Crystals that contain molybdenum: bulk modulus, Young's modulus, maximum zone-centre phonon frequency without LO shift and minimum optical phonon frequency

For 8 crystals that contain molybdenum we have calculated the bulk modulus, Young's modulus, maximum zone-centre phonon frequency without LO shift and minimum optical phonon frequency with MACE-MPA-0, using MACE 0.3.16, and the results are collected in the following table.

```
crystal     structure  bulk modulus (GPa)  Young's modulus (GPa)  max. phonon at Γ, no LO shift (cm⁻¹)  min. optical phonon at Γ (cm⁻¹)
TiRu6Mo         P-6m2                 267                    291                                   199                               92
TiNi2Pt2Mo         Cm                 231                    232                                   231                               81
AgMo5            P2/m                 229                    198                                   189                               69
TiMo3           Pm-3n                 210                     92                                   205                               71
HfMoSi4          F222                 186                    267                                   341                              124
ZrMoSi4          F222                 179                    260                                   369                              140
Al2Mo          P6/mmm                 160                    150                                   376                              −28
Hf2MoSi6       I4/mmm                 153                    224                                   341                               76
```

We can see a general tendency here: where the minimum optical phonon frequency is higher, the Young's modulus is mostly higher as well. Looking closely, ZrMoSi4 and TiRu6Mo do not fit the pattern. The minimum optical phonon frequency is 140 cm⁻¹ for ZrMoSi4 and 92 cm⁻¹ for TiRu6Mo, while the Young's modulus is 260 GPa for ZrMoSi4 and 291 GPa for TiRu6Mo, so the Young's modulus of ZrMoSi4 is lower. For the 3 crystals that contain silicon, the mean Young's modulus is 250 GPa, and for all the others it is 193 GPa. The Young's modulus is highest for TiRu6Mo, where it reaches 291 GPa, and lowest for TiMo3, where it comes to 92 GPa.

As we read down the table of phonon frequencies, we should keep in mind that a negative value denotes an imaginary frequency, and that this signals an unstable structure in the form considered.